For 12 crystals that contain copper, the mean nearest-neighbour distance and density of states near the Fermi level were calculated with PBEsol using Quantum ESPRESSO, and the results are gathered in the following table. The column of mean atomic masses stands apart from the rest, as these values follow from the formula rather than from the calculations.

\begin{tabular}{lrrr}
\hline
crystal & mean atomic mass (u) & mean nearest-neighbour distance (Å) & DOS within 0.2 eV of the Fermi level (states/eV per atom) \\
\hline
TiAl2Cu (Pmn2\_1) & 41 & 2.584 & 0.531 \\
Zr2ZnCuSi4 (P-4m2) & 53 & 2.567 & 0.150 \\
Al2CuAg (P-6m2) & 56 & 2.616 & 0.311 \\
GaCu3 (Cu3Au type) & 65 & 2.566 & 0.289 \\
Cu2Ge (antifluorite) & 67 & 2.418 & 0.376 \\
Cu3Rh (Cmme) & 73 & 2.468 & 0.714 \\
Cu3Ag (Cu3Au type) & 75 & 2.618 & 0.308 \\
Al2CuAu (P2/m) & 79 & 2.606 & 0.310 \\
YInCu2 (Heusler) & 83 & 2.825 & 0.340 \\
In2Cu (Cmmm) & 98 & 2.789 & 0.351 \\
In2CuSn2 (C2/c) & 106 & 2.705 & 0.397 \\
Cu3Au3Sn2 (Pmm2) & 127 & 2.694 & 0.264 \\
\hline
\end{tabular}

For the crystals considered here, knowing the mean nearest-neighbour distance says little about the density of states near the Fermi level, as no consistent relation between them can be seen.